Tabulated effective electron mass and minimum direct gap of crystals that contain oxygen

For 13 crystals that contain oxygen, the effective electron mass and minimum direct gap were calculated with vdW-DF2 in SIESTA. The results are given in the following table. Prior to these calculations, all structures were relaxed with r2SCAN. The mean atomic mass is not a calculated result. It follows directly from the chemical formula.

```
crystal              electron mass (mₑ)  mean atomic mass (u)  minimum direct gap (eV)
Lu2TaNbO8 (P2)                    4.259                 62.65                      3.6
Sc2TaNbO8 (P2)                    1.892                 40.98                      3.6
NaLiNb2O6 (R3)                    1.359                 31.17                      3.3
LaAlO3 (R-3c)                     0.969                 42.78                      4.1
KNaNb2O6 (R3)                     0.787                 34.39                      2.4
Ba3ZrTi2O9 (Pmm2)                 0.762                 49.53                      2.6
Y2ScAg3O6 (C2/m)                  0.599                 53.53                      2.6
Ba3ZrHf2O9 (P4/mmm)               0.536                 66.95                      3.6
NaSbO3 (Cmcm)                     0.485                 38.55                      1.0
NaSbO3 (P4/mbm)                   0.363                 38.55                      1.5
HfGeO4 (Cmmm)                     0.340                 52.52                      1.5
K2NbSbO6 (Amm2)                   0.252                 38.89                      1.5
Ba3ZrSn2O9 (P4/mmm)               0.243                 58.98                      1.7
```

In general, crystals with a larger effective electron mass also have a larger minimum direct gap, although the relation is not strict. One exception is NaSbO3 (Cmcm), compared with Ba3ZrSn2O9. Although the effective electron mass of NaSbO3 (Cmcm) is larger (0.485 mₑ against 0.243 mₑ), its minimum direct gap (1.0 eV) is smaller than that of Ba3ZrSn2O9 (1.7 eV).